Calculated elastic constant C12, elastic constant C44 and Young's modulus of crystals of four elements

Below are 8 crystals of four elements with their elastic constant C12, elastic constant C44 and Young's modulus. All values are calculated, with PET-OMat-S in UPET 0.3.1.

| crystal | C12 (GPa) | C44 (GPa) | Young's modulus (GPa) |
|---|---|---|---|
| MgHgTeSe (P3m1) | 33.01 | 11 | 36.79 |
| SrCaAl7Ge (P4mm) | 37.79 | 12 | 46.80 |
| CsYZr2O6 (P4/mmm) | 88.63 | 46 | 182.28 |
| La2CoSiO6 (P4/mmm) | 79.27 | 67 | 212.13 |
| Be2AlGaIr4 (R-3m) | 160.18 | 122 | 288.33 |
| AlGa2B3N6 (P3m1) | 171.56 | 121 | 332.95 |
| TiNb3CN3 (P4/mmm) | 136.73 | 89 | 338.08 |
| Ta2Nb3MoC6 (P3m1) | 182.07 | 200 | 418.63 |

Of the crystals listed, Ta2Nb3MoC6 has the highest Young's modulus (418.63 GPa) and MgHgTeSe the lowest Young's modulus (36.79 GPa). I find that a higher elastic constant C12 usually goes with a higher Young's modulus here. I note CsYZr2O6 and La2CoSiO6 as one departure from the rule. The elastic constant C12 of CsYZr2O6 (88.63 GPa) is higher than that of La2CoSiO6 (79.27 GPa), and still its Young's modulus, 182.28 GPa, is lower than 212.13 GPa.